## Formation energy, volume per atom and density for a set of crystals of space group C222 that contain lead

For 8 crystals of space group C222 that contain lead, the formation energy, volume per atom and density were calculated with PET-MAD-S 1.6 using UPET, and the results are collected in the table below. The mean atomic mass listed in the table is not a result of the calculations but follows directly from the chemical formula.

```
crystal,mean atomic mass (u),formation energy (eV/atom),volume per atom (Å³),density (g/cm³)
Si2Ge3Pb,80.2,0.145,24.45,5.4
Si5Pb3,95.3,0.419,22.14,7.1
YTaPb2F12,57.0,-3.431,14.51,6.5
SiGePb2,128.8,0.471,25.25,8.5
Ge5Pb3,123.1,0.303,24.10,8.5
Ga5Pb3,121.3,0.131,24.03,8.4
AuPdPb8,196.1,-0.111,28.85,11.3
In5Pb3,149.5,0.020,28.45,8.7
```

Of the crystals in the table, AuPdPb8 has the largest volume per atom (28.85 Å³) and YTaPb2F12 the smallest (14.51 Å³). Crystals with a higher mean atomic mass tend to have a larger volume per atom as well, although the relation is not strict. The tendency does not hold for Ga5Pb3 and Si2Ge3Pb. The mean atomic mass is 121.3 u for Ga5Pb3 and 80.2 u for Si2Ge3Pb, but the volume per atom of Ga5Pb3, 24.03 Å³, is smaller than the 24.45 Å³ of Si2Ge3Pb.